How point defects in crystals that contain osmium compare in defect formation energy and density of states near the Fermi level

For 10 point defects in crystals that contain osmium, we calculate the defect formation energy and density of states near the Fermi level with r2SCAN, running the calculations in VASP, and collect the results in the table below.

| crystal | crystal structure | defect | defect formation energy (eV) | DOS within 0.4 eV of the Fermi level (states/eV per atom) |
|---|---|---|---|---|
| Pt4Os | R-3m | Pt vacancy (next to 12 Pt), cell of 34 atoms | 0.87 | 1.086 |
| OsMo3 | Pm-3n | O interstitial, cell of 33 atoms | -0.14 | 0.849 |
| OsO2 | rutile | Os vacancy, cell of 23 atoms | -1.07 | 0.565 |
| Os | hcp | H interstitial, cell of 37 atoms | 0.92 | 0.545 |
| Cd3Os4Si3 | C2/m | Cd-on-Os antisite (next to 5 Cd, 4 Os and 4 Si), cell of 30 atoms | -0.06 | 0.465 |
| TiOsP | P-62m | P vacancy (next to 3 Os and 6 Ti), cell of 26 atoms | 3.63 | 0.436 |
| ThOsSi3 | I4mm | Si vacancy (5-fold site), cell of 24 atoms | 1.86 | 0.309 |
| OsB2 | Pmmn | H interstitial, cell of 25 atoms | 1.90 | 0.213 |
| LaOs4As12 | Im-3 | Os vacancy, cell of 33 atoms | 2.94 | 0.184 |
| OsSe2 | Pa-3 | Se vacancy, cell of 23 atoms | 3.92 | 0.182 |

The table shows an opposing tendency: a higher density of states near the Fermi level usually goes with a lower defect formation energy. The trend does not hold for the Pt vacancy in Pt4Os and the Os vacancy in OsO2. The density of states near the Fermi level of the Pt vacancy in Pt4Os (1.086 states/eV per atom) exceeds that of the Os vacancy in OsO2 (0.565 states/eV per atom), while the defect formation energy of the Pt vacancy in Pt4Os (0.87 eV) is higher than the -1.07 eV of the Os vacancy in OsO2. Compare the P vacancy in TiOsP with the H interstitial in OsB2 and the rule fails again. The density of states near the Fermi level is higher for the P vacancy in TiOsP, 0.436 states/eV per atom rather than 0.213 states/eV per atom. The defect formation energy, however, is higher for the P vacancy in TiOsP: 3.63 eV, where the H interstitial in OsB2 has 1.90 eV. The Pt vacancy in Pt4Os has the highest density of states near the Fermi level in the table, 1.086 states/eV per atom, while the Se vacancy in OsSe2 has the lowest, 0.182 states/eV per atom.